For this exercise we take 15 crystals that contain potassium and tabulate their elastic constant C12 and band gap, values that were calculated with LDA using GPAW 26.7.0.

| crystal | C12 (GPa) | band gap (eV) |
|---|---|---|
| KSnBi (P6_3mc) | 19.4 | 0.00 |
| KSnP (P6_3mc) | 23.6 | 0.82 |
| KScTi2O6 (Fm-3m) | 111.7 | 1.19 |
| KNbO2 (P6_3/mmc) | 117.4 | 1.24 |
| KAuCl4 (I4/mcm) | 18.1 | 1.32 |
| CsKO (half-Heusler) | 14.0 | 1.80 |
| KYS2 (R-3m) | 28.5 | 2.02 |
| K2O (antifluorite) | 19.7 | 2.02 |
| K2Se (antifluorite) | 13.8 | 2.10 |
| K2TeCl6 (Fm-3m) | 18.6 | 2.12 |
| K2Te (antifluorite) | 11.8 | 2.16 |
| CsKHI (P4mm) | 9.8 | 2.74 |
| KScO2 (R-3m) | 70.1 | 3.56 |
| KLaO2 (R-3m) | 65.8 | 3.60 |
| KYO2 (R-3m) | 62.5 | 3.91 |

- Of all the crystals in the table, KNbO2 has the highest elastic constant C12, 117.4 GPa, and CsKHI the lowest, 9.8 GPa.
- If we compare the elastic constant C12 with the band gap, no clear pattern emerges from these crystals.
- Among the crystals, 7 contain oxygen. Their mean elastic constant C12 is 65.9 GPa, against 17.9 GPa for the others.